### Elastic constant C11 and elastic constant C13 in crystals that contain tantalum, calculated values

Below are 10 crystals that contain tantalum. For each, the table gives elastic constant C11 and elastic constant C13 as calculated with r2SCAN in VASP 6.6.1.

```json
[
  {"crystal": "TaPbAsO6", "structure": "P312", "C11 (GPa)": 260.7, "C13 (GPa)": 67.2},
  {"crystal": "TaSi2", "structure": "P6_422", "C11 (GPa)": 382.3, "C13 (GPa)": 93.2},
  {"crystal": "HfTaGe", "structure": "I4/mmm", "C11 (GPa)": 220.4, "C13 (GPa)": 99.2},
  {"crystal": "Ba2TaAlO6", "structure": "P4/mmm", "C11 (GPa)": 342.0, "C13 (GPa)": 110.7},
  {"crystal": "TaPbNO2", "structure": "P4/mmm", "C11 (GPa)": 416.0, "C13 (GPa)": 121.0},
  {"crystal": "Ta2C", "structure": "CdI2 type", "C11 (GPa)": 491.0, "C13 (GPa)": 145.9},
  {"crystal": "TaV2N3", "structure": "R32", "C11 (GPa)": 648.7, "C13 (GPa)": 146.5},
  {"crystal": "ZrTaC2", "structure": "P-3m1", "C11 (GPa)": 546.7, "C13 (GPa)": 158.4},
  {"crystal": "TaMoN2", "structure": "P-6m2", "C11 (GPa)": 630.3, "C13 (GPa)": 218.0},
  {"crystal": "TaW2N3", "structure": "R32", "C11 (GPa)": 674.3, "C13 (GPa)": 258.4}
]
```

A higher elastic constant C13 mostly goes with a higher elastic constant C11 in this table. Compare HfTaGe with TaPbAsO6. HfTaGe has the higher elastic constant C13 (99.2 GPa against 67.2 GPa), but its elastic constant C11 is lower (220.4 GPa against 260.7 GPa). TaW2N3 has the highest elastic constant C11 in the table, 674.3 GPa. HfTaGe has the lowest elastic constant C11, 220.4 GPa.